The table lists the ionisation energy and minimum direct gap of 16 films with (110) faces, as calculated with RPBE in GPAW. Relaxation of the crystal structures had been carried out with PBE before these calculations.

| crystal | crystal structure | film | ionisation energy (eV) | minimum direct gap (eV) |
|---|---|---|---|---|
| AlAs(110) | zinc blende | 10.1 Å | 5.12 | 1.333 |
| ZnS(110) | zinc blende | 5.8 Å | 5.99 | 2.566 |
| Ga2AsP(110) | Pmc2_1 | 6.9 Å | 5.01 | 1.554 |
| SiCO4(110) | C222_1 | 9.0 Å | 8.43 | 4.948 |
| Mg5Zn2O7(110) | – | 10 Å, Zn at the surface | 5.47 | 1.261 |
| SiGeO4(110) | C222_1 | 10.2 Å | 7.99 | 4.159 |
| ZrSnSe4(110) | Imma | 10.9 Å | 5.67 | 0.601 |
| SnPbTe2(110) | P4/mmm | 16.2 Å | 4.06 | 0.372 |
| CsKF2(110) | P4/mmm | 11.7 Å | 5.10 | 4.285 |
| SiSn(110) | zinc blende | 4.3 Å, H-capped | 4.88 | 2.147 |
| ZrTiO4(110) | Pmc2_1 | 10.8 Å | 7.14 | 2.983 |
| MgO(110) | – | 10 Å, Mg at the surface | 4.48 | 2.113 |
| NaAgO(110) | half-Heusler | 6.0 Å | 3.73 | 0.498 |
| Si(110) | Ia-3 | 7.1 Å, H-capped | 4.65 | 1.153 |
| BeS(110) | zinc blende | 12.1 Å | 6.39 | 4.764 |
| SiC(110) | zinc blende | 4.7 Å, H-capped | 5.10 | 3.048 |

Values of ionisation energy extend from 3.73 eV, calculated for NaAgO(110), up to 8.43 eV, calculated for SiCO4(110). As a rule, crystals whose minimum direct gap is larger also have a higher ionisation energy. The tendency is not followed by SiSn(110) and ZrSnSe4(110). Although the minimum direct gap of SiSn(110) is larger (2.147 eV against 0.601 eV), its ionisation energy is lower than that of ZrSnSe4(110) (4.88 eV against 5.67 eV).